Results for crystals that contain carbon: bulk modulus and density

We calculated the bulk modulus and density of 8 crystals that contain carbon with SevenNet-l3i5, using SevenNet. The results are collected in the table.

\begin{tabular}{lrr}
\hline
crystal & bulk modulus (GPa) & density (g/cm³) \\
\hline
GeCO4 (I-4) & 55.2 & 3.59 \\
Ti6P5C (P2/m) & 142.9 & 4.32 \\
Zr2TaSi9C12 (P31m) & 187.4 & 4.45 \\
Nb2Al3C4 (P6\_3/mmc) & 213.1 & 5.09 \\
Hf3Nb3Al6C10 (P-3m1) & 205.0 & 7.10 \\
TiTa2V5C4 (P3m1) & 200.2 & 8.16 \\
HfNbCN (C2) & 252.5 & 10.55 \\
Hf3CN2 (Immm) & 240.4 & 13.31 \\
\hline
\end{tabular}

On the whole, a higher density goes together with a higher bulk modulus in this table. Compare TiTa2V5C4 with Nb2Al3C4. The density of TiTa2V5C4 is higher (8.16 g/cm³ against 5.09 g/cm³), while its bulk modulus is lower (200.2 GPa against 213.1 GPa), contrary to the tendency.